Table of change in volume per atom and distance to the site's neighbours for point defects in crystals that contain indium

The data set covers 14 point defects in crystals that contain indium. For each crystal it gives change in volume per atom and distance to the site's neighbours, calculated with SevenNet-l3i5 using SevenNet 0.13.0.

| crystal | crystal structure | defect | change in volume (%) | mean distance to neighbours (Å) |
|---|---|---|---|---|
| InN | wurtzite | As-doped, cell of 48 atoms | −0.704 | 1.906 |
| AlInO3 | R3c | Sn-doped, cell of 40 atoms | 0.221 | 2.171 |
| CuInS2 | I-42d | 25% Si | −4.574 | 2.222 |
| InP | zinc blende | Ni-doped, cell of 32 atoms | −3.170 | 2.252 |
| ScInN2 | R-3m | O-doped, cell of 28 atoms | 0.146 | 2.363 |
| GaIn2P3 | P3m1 | Ge-doped, cell of 24 atoms | −1.946 | 2.397 |
| Al3InAs4 | Cm | 16.7% Zn | −0.309 | 2.510 |
| GaInP2 | P3m1 | Cd-doped, cell of 36 atoms | 1.247 | 2.588 |
| GaIn3P4 | Amm2 | Sn-doped, cell of 32 atoms | 1.589 | 2.590 |
| AlInSbP | R3m | As-doped, cell of 28 atoms | 0.964 | 2.622 |
| AlInAs2 | P-4m2 | 12.5% Sn | 0.285 | 2.683 |
| ScInO3 | R-3 | 16.7% Cl | 21.536 | 2.869 |
| PaInRu2 | I4/mmm | 25% Sn, −0.8% biaxial strain in the (001) plane | 0.339 | 2.885 |
| InCuTe2 | I-42d | Br-doped, cell of 32 atoms | 0.901 | 2.999 |

The change in volume per atom ranges from −4.574 % for CuInS2 with 25% Si to 21.536 % for ScInO3 with 16.7% Cl. Crystals with a larger distance to the site's neighbours mostly have a larger change in volume per atom as well. Ge-doped GaIn2P3 and Sn-doped AlInO3 run against this tendency. The distance to the site's neighbours of Ge-doped GaIn2P3 is larger, at 2.397 Å against 2.171 Å. Yet its change in volume per atom is smaller, at −1.946 % against 0.221 %. PaInRu2 with 25% Sn and Sn-doped GaIn3P4 are a further exception. PaInRu2 with 25% Sn has the larger distance to the site's neighbours, at 2.885 Å against 2.590 Å. Its change in volume per atom is still smaller, at 0.339 % against 1.589 %. ScInO3 with 16.7% Cl and PaInRu2 with 25% Sn have nearly the same distance to the site's neighbours, 2.869 Å and 2.885 Å. Their changes in volume per atom differ clearly, at 21.536 % and 0.339 %.